The data set covers 10 crystals of space group P3m1. Their effective electron mass, band gap and effective hole mass are computed values, from LDA calculations run in GPAW. The calculations use structures previously relaxed with a different method, r2SCAN. Unlike the other columns, the mean atomic mass comes straight from the composition and involves no calculation of the crystal.

```
crystal     electron mass (mₑ)  band gap (eV)  mean atomic mass (u)  hole mass (mₑ)
AlGeP                      0.3          0.716                 43.53             0.2
Zn2CdSe3                   0.1          0.537                 80.01             0.2
Mg5Hg3SeS7                 0.1          0.562                 64.17             0.3
Be3Cd3SeS5                 0.2          1.437                 50.29             0.5
ZnPb3Se2S2                 0.5          0.925                113.63             0.6
Si4SnC5                    0.4          0.737                 29.11             0.6
ZrSi5C6                    0.8          0.881                 25.31             0.9
HfTi2SiC4                  0.6          0.674                 43.79             1.4
HfSi3O8                    0.7          4.433                 32.56             1.6
Si3SnO8                    0.8          3.152                 27.58             2.1
```

As a rule, though not without exception, a larger effective hole mass is accompanied by a larger band gap in this set. HfTi2SiC4 and Be3Cd3SeS5 go against this tendency. The effective hole mass of HfTi2SiC4 is larger (1.4 mₑ compared with 0.5 mₑ), but its band gap, at 0.674 eV, is smaller than the 1.437 eV of Be3Cd3SeS5. HfSi3O8 has the largest band gap of all entries, at 4.433 eV. At the other end is Zn2CdSe3, with 0.537 eV.